Calculated values of refractive index at 589 nm, median optical transition energy and onset of strong absorption for 9 crystals that contain gallium are collected in the table. The calculations used HSE06 in VASP.

\begin{tabular}{lrrrr}
\hline
crystal & structure & refractive index at 589 nm & median optical transition energy (eV) & onset of absorption above 10 per μm (eV) \\
\hline
ScGa3N4 & P-43m & 2.30 & 8.03 & 4.525 \\
Sc3GaN4 & P-43m & 2.39 & 7.51 & 4.434 \\
Ga2S3 & Cc & 2.38 & 7.41 & 4.396 \\
AlGaTeS2 & Imm2 & 2.48 & 6.63 & 3.605 \\
Al3GaTe2Se2S2 & P1 & 2.48 & 6.50 & 3.631 \\
AlGa2Ag3S6 & P31c & 2.86 & 6.31 & 3.123 \\
Ga2TeSeS & Cc & 2.61 & 6.15 & 3.453 \\
GaCuSe2 & I-42d & 2.87 & 5.89 & 2.754 \\
GaAs & wurtzite & 3.42 & 4.74 & 2.799 \\
\hline
\end{tabular}

Looking at the refractive index at 589 nm alone, the range runs from 2.30 for ScGa3N4 to 3.42 for GaAs. In most cases, the onset of strong absorption is lower where the refractive index at 589 nm is higher. Sc3GaN4 runs against this: its refractive index at 589 nm is higher than that of Ga2S3 (2.39 against 2.38), yet its onset of strong absorption, 4.434 eV, is higher than the 4.396 eV of Ga2S3.